**Table of films that contain bromine with band gap, ionisation energy and surface energy**

The following table holds calculated band gap, ionisation energy and surface energy for 7 films that contain bromine. Quantum ESPRESSO was used with PBE for all of them.

```
crystal             crystal structure    film  band gap (eV)  ionisation energy (eV)  surface energy (J/m²)
TiBrCl(100)                    P4/nmm   4.6 Å           0.32                   3.567                  0.135
Ag2IBr(100)                    P4/nmm   6.4 Å           0.51                   5.325                  0.112
WSBr(001)                       F-43m  10.1 Å           0.68                   4.568                  0.252
Cu3Ag2BrCl4(11-20)                R3m   7.9 Å           1.23                   5.386                 -0.041
SrBiBrO2(100)                    Cmcm  11.7 Å           1.53                   5.980                  0.777
CsKBr2(11-20)                    R-3m   7.4 Å           3.53                   5.232                  0.182
Li4BrCl3(11-20)                  R-3m   9.3 Å           4.58                   6.356                  0.277
```

The ionisation energy and the band gap tend to rise together. There may be exceptions. An exception is Cu3Ag2BrCl4(11-20). Its ionisation energy of 5.386 eV is higher than the 5.232 eV of CsKBr2(11-20). Its band gap of 1.23 eV is smaller than the 3.53 eV of CsKBr2(11-20). No crystal in the table has a band gap above that of Li4BrCl3(11-20), which is 4.58 eV. No crystal has one below that of TiBrCl(100), which is 0.32 eV.